Below are 11 crystals of space group P4mm that contain tellurium with their density of states near the Fermi level and lattice parameter a, all computed with PBEsol using VASP 6.6.1.

```
crystal,DOS within 0.2 eV of the Fermi level (states/eV per atom),a (Å)
GaTlTeSe,0.403,3.4126
ScNbGe2Te2,0.364,3.7976
ScTaGe2Te2,0.273,3.8113
ScGe2SbTe2,0.478,3.9116
AlAuTeSe,0.240,3.9255
GaAuTeSe,0.366,3.9571
Cu3Te2,0.383,3.9938
LaInCu2Te2O2,0.234,4.0194
InAuTeSe,0.420,4.0864
Ba2CoNiTe4,0.621,4.7786
CrTeO6,0.137,5.1668
```

The largest lattice parameter a belongs to CrTeO6, at 5.1668 Å, and the smallest lattice parameter a to GaTlTeSe, at 3.4126 Å. No consistent trend links density of states near the Fermi level and lattice parameter a in these data. In the series AlAuTeSe 3.9255 Å, GaAuTeSe 3.9571 Å, InAuTeSe 4.0864 Å, where one element moves down its group, the lattice parameter a rises at each step.